# Crystals that contain bromine and their band gaps

For 7 crystals that contain bromine, we calculated the band gaps with PBE0 as implemented in VASP. The crystal structures had been relaxed beforehand with a different method, LDA. The mean atomic mass follows from the formula alone and does not come from the calculations.

```
crystal,structure,band gap (eV),mean atomic mass (u)
Cr2Ag6BrClO8,P4mm,2.5,55.25
CsPbHBr2,P4/mmm,1.2,100.19
Cr2Au6BrClO8,P4mm,0.0,84.95
NaBrF,I4/mmm,2.7,40.63
Cs2In2Br3F3,R3m,4.0,79.22
CsPbBr2Cl,P4/mmm,2.8,107.07
CsPbBr2F,P4/mmm,3.1,103.78
```

The band gap is largest for Cs2In2Br3F3 and smallest for Cr2Au6BrClO8. We find no clear link between the mean atomic mass and the band gap in this set. The mean band gap is 3.3 eV among the 3 crystals that contain fluorine and 1.6 eV among the others.